Distance to the site's neighbours, maximum atomic spin moment and change in volume per atom of point defects in crystals that contain oxygen

We start from a table of 13 point defects in crystals that contain oxygen. The columns give the distance to the site's neighbours, maximum atomic spin moment and change in volume per atom, which were obtained from PBEsol calculations run in the unnamed code.

\begin{tabular}{lrrrrr}
\hline
crystal & crystal structure & defect & mean distance to neighbours (Å) & max. spin moment of an atom (μB) & change in volume (\%) \\
\hline
HfO2 & P2\_1/c & Rh-doped, cell of 24 atoms & 2.1437 & 0.45 & -0.515 \\
BiFeO3 & R3c & K-doped, cell of 40 atoms & 2.6671 & 3.35 & -1.529 \\
Na2BiSbO4 & C2 & N-doped, cell of 32 atoms & 2.2603 & 0.26 & -0.141 \\
Ba3SrRu4O12 & Pm & Na-doped, cell of 40 atoms & 2.7912 & 0.84 & -1.543 \\
LiNbO3 & R3c & Gd-doped, cell of 40 atoms & 2.1912 & 6.46 & 2.480 \\
ZrO2 & P2\_1/c & Zn-doped, cell of 24 atoms & 2.1959 & 0.43 & -0.119 \\
Y2O3 & Ia-3 & Pd-doped, cell of 40 atoms & 2.1823 & 0.50 & -1.201 \\
CaCdC2O6 & R-3 & Ag-doped, cell of 40 atoms & 2.3247 & 0.37 & -0.711 \\
LaNbO4 & I4\_1/a & 10\% Ce & 2.4563 & 0.89 & -0.330 \\
Al2O3 & Pbcn & Ce-doped, cell of 40 atoms & 2.2857 & 0.86 & 5.233 \\
TiO2 & P4\_2/mnm & Cr-doped, cell of 24 atoms & 1.9109 & 1.59 & -1.231 \\
SrCaO4 & C2 & La-doped, cell of 54 atoms & 2.4602 & 0.46 & 1.544 \\
Li2TaNbO6 & R3 & Zr-doped, cell of 40 atoms & 2.0806 & 0.09 & 1.213 \\
\hline
\end{tabular}

In this set of crystals, knowing the distance to the site's neighbours tells us little about the maximum atomic spin moment. The mean maximum atomic spin moment is 2.48 μB for the 3 crystals that contain niobium and 0.91 μB for those that do not. Reading down the maximum atomic spin moment column, Gd-doped LiNbO3 has the largest value at 6.46 μB, and Zr-doped Li2TaNbO6 has the smallest at 0.09 μB.